**Overview of the calculated maximum zone-centre phonon frequency without LO shift, minimum optical phonon frequency and volume per atom of crystals that contain zirconium**

For 8 crystals that contain zirconium, the maximum zone-centre phonon frequency without LO shift, minimum optical phonon frequency and volume per atom were calculated with PET-MAD-S 1.6+D3(BJ) using UPET 0.3.1, and the results are given in the table.

```
crystal	max. phonon at Γ, no LO shift (cm⁻¹)	min. optical phonon at Γ (cm⁻¹)	volume per atom (Å³)
ZrHf2Se6 (P-31m)	234	59.85	25.20
ZrPtSi (half-Heusler)	280	222.36	18.75
ZrSeS (C2/m)	308	60.39	24.19
Zr2HfSe3S3 (P3m1)	321	19.94	23.90
ZrSnS4 (P2/m)	346	61.37	23.00
ZrTiS4 (P3m1)	382	23.20	21.19
BaZrO3 (cubic perovskite)	494	110.39	14.72
SrZrO3 (R3m)	574	25.66	14.17
```

The largest volume per atom in the table is found for ZrHf2Se6 (25.20 Å³), and the smallest volume per atom for SrZrO3 (14.17 Å³). Crystals with a larger volume per atom tend to have a lower maximum zone-centre phonon frequency without LO shift. The tendency does not hold for Zr2HfSe3S3 and ZrPtSi. With a volume per atom of 23.90 Å³, Zr2HfSe3S3 exceeds ZrPtSi (18.75 Å³), but its maximum zone-centre phonon frequency without LO shift, 321 cm⁻¹, is higher than that of ZrPtSi, 280 cm⁻¹. When the table is divided into the 3 crystals that contain selenium and the others, mean volumes per atom of 24.43 Å³ and 18.37 Å³ are found, respectively.